### Calculated Debye temperature, elastic constant C12 and formation energy of crystals that contain aluminium

This table collects calculated Debye temperature, elastic constant C12 and formation energy for 6 crystals that contain aluminium, obtained with optB86b-vdW as implemented in VASP.

| crystal | elastic Debye temperature (K) | C12 (GPa) | formation energy (eV/atom) |
|---|---|---|---|
| Al4PN3 (P-43m) | 760.5 | 117.78 | -1.0823 |
| Sc4Al3Ru (Im-3m) | 465.8 | 80.45 | -0.5133 |
| AlAs (zinc blende) | 379.0 | 52.25 | -0.4921 |
| AlPt7 (Fm-3m) | 258.3 | 216.74 | -0.3358 |
| AlRh7 (Fm-3m) | 493.2 | 193.29 | -0.2640 |
| AlIr7 (Fm-3m) | 427.8 | 236.58 | -0.2225 |

Of all entries, AlIr7 has the highest elastic constant C12 (236.58 GPa) and AlAs the lowest (52.25 GPa). In general, a higher elastic constant C12 goes with a higher formation energy in this table, though not in every case. For Al4PN3 and AlAs, the tendency is reversed. Although Al4PN3 has the higher elastic constant C12 (117.78 GPa against 52.25 GPa), its formation energy of -1.0823 eV/atom is lower than that of AlAs, -0.4921 eV/atom.